Crystals that contain aluminium and their degree of spin polarisation near the Fermi level and maximum atomic spin moment

Listed here are 10 crystals that contain aluminium with their degree of spin polarisation near the Fermi level and maximum atomic spin moment. The values come from calculations with WC, run in GPAW. Structural relaxation preceded these calculations and was done with PBE. Only the formula is needed for the mean atomic mass, which is therefore not a result of the calculations.

| crystal | structure | degree of spin polarisation (%) | mean atomic mass (u) | max. spin moment of an atom (μB) |
|---|---|---|---|---|
| MnAlNi | P6_3/mmc | 40 | 46.9 | 2.84 |
| AlFe3 | Fm-3m | 44 | 48.6 | 2.36 |
| Mn4AlGaC4 | C2/m | 47 | 36.5 | 2.20 |
| AlCoAg2 | Heusler | 68 | 75.4 | 1.29 |
| AlFe2B2 | Cmmm | 8 | 32.1 | 1.28 |
| Al2CoNi2Pt | P4mm | 43 | 70.9 | 1.20 |
| AlCoAgPt | P4mm | 56 | 97.2 | 1.06 |
| Mn3Al | Fm-3m | 26 | 47.9 | 0.85 |
| Mn4AlGaP4 | C2/m | 32 | 44.0 | 0.47 |
| Mn4AlGaB4 | C2/m | 33 | 36.0 | 0.42 |

Between AlFe2B2, at 8 %, and AlCoAg2, at 68 %, lie all other degrees of spin polarisation near the Fermi level of the table. The degree of spin polarisation near the Fermi level and the mean atomic mass mostly rise together in this table. Mn4AlGaC4 runs against this tendency: its degree of spin polarisation near the Fermi level of 47 % is higher than that of Mn3Al (26 %), yet its mean atomic mass, 36.5 u, is lower than the 47.9 u of Mn3Al. Averaged over the 3 crystals that contain cobalt, the degree of spin polarisation near the Fermi level is 56 %, against 33 % for the rest.